### Crystals of 5 elements and their band gap and transverse speed of sound

We calculated the band gap and transverse speed of sound of 9 crystals of 5 elements with PBEsol, using GPAW, and collected the results in the table. The mean atomic mass column needs no calculation of the crystal. The formula fixes it.

| crystal | structure | band gap (eV) | mean atomic mass (u) | transverse speed of sound (km/s) |
|---|---|---|---|---|
| Ga4Ag2As2Se3S | C2 | 0.00 | 76.12 | 2.09 |
| Cu2HgSiTe3S | Cm | 0.00 | 96.33 | 1.93 |
| CdCu2SiSe2S2 | Fmm2 | 0.71 | 61.21 | 2.34 |
| ZnBeGe2As2P2 | C2 | 0.72 | 53.93 | 3.35 |
| ZnAlCdAgS4 | I-4 | 1.48 | 55.11 | 2.32 |
| SnPbSb2Cl2O4 | Amm2 | 1.57 | 70.43 | 2.04 |
| Zn3Al3AsP2S3 | Cm | 1.69 | 42.51 | 3.35 |
| ZrHfTiSiO8 | P2 | 2.66 | 39.47 | 3.37 |
| ZrTiSi2N4O2 | P1 | 2.78 | 28.33 | 3.86 |

ZrTiSi2N4O2 has the highest transverse speed of sound, 3.86 km/s, and Cu2HgSiTe3S the lowest, 1.93 km/s. In most cases a crystal with a higher transverse speed of sound than another has a lower mean atomic mass.

One pair that goes against it is Ga4Ag2As2Se3S (transverse speed of sound 2.09 km/s, mean atomic mass 76.12 u) and SnPbSb2Cl2O4 (transverse speed of sound 2.04 km/s, mean atomic mass 70.43 u). Ga4Ag2As2Se3S has the higher transverse speed of sound, yet its mean atomic mass is higher. The 5 crystals that contain sulfur have a mean transverse speed of sound of 2.41 km/s, the others one of 3.16 km/s.

Band gaps calculated with PBEsol are usually smaller than measured ones. Calculations like these do not tell us whether all of these crystals can be made. Some of them exist only on paper.